**Elastic constant C13 and Poisson's ratio in crystals that contain indium**

For this comparison I took 9 crystals that contain indium and calculated their elastic constant C13 and Poisson's ratio with PET-MAD-S 1.6+D3(BJ), using UPET 0.3.1. The mean atomic mass is not a result of the calculations. I read it off the formula.

| crystal | C13 (GPa) | Poisson's ratio | mean atomic mass (u) |
|---|---|---|---|
| InN (wurtzite) | 95 | 0.3316 | 64.41 |
| InBPN (P3m1) | 61 | 0.3223 | 42.65 |
| In5As3P2 (R3m) | 38 | 0.3152 | 86.08 |
| In7Sb4P3 (R3m) | 32 | 0.3076 | 98.84 |
| Li2GaInS4 (I-42m) | 35 | 0.3017 | 40.83 |
| InBAsN (P-6m2) | -2 | 0.2883 | 53.64 |
| Al2InBi3 (I-4m2) | 34 | 0.2822 | 132.62 |
| In4TeSe2S (R3m) | 14 | 0.2748 | 97.11 |
| AlGa2InSe4 (P3m1) | 11 | 0.2573 | 74.64 |

Crystals with a higher elastic constant C13 mostly turn out to have a higher Poisson's ratio as well. The rule does not hold for In4TeSe2S compared with InBAsN. Its elastic constant C13 is higher (14 GPa versus -2 GPa), but its Poisson's ratio is lower (0.2748 versus 0.2883). The Poisson's ratios range from 0.2573 for AlGa2InSe4 up to 0.3316 for InN. Splitting the table in two, I get a mean Poisson's ratio of 0.3150 for the 3 crystals that contain phosphorus and of 0.2893 for the rest.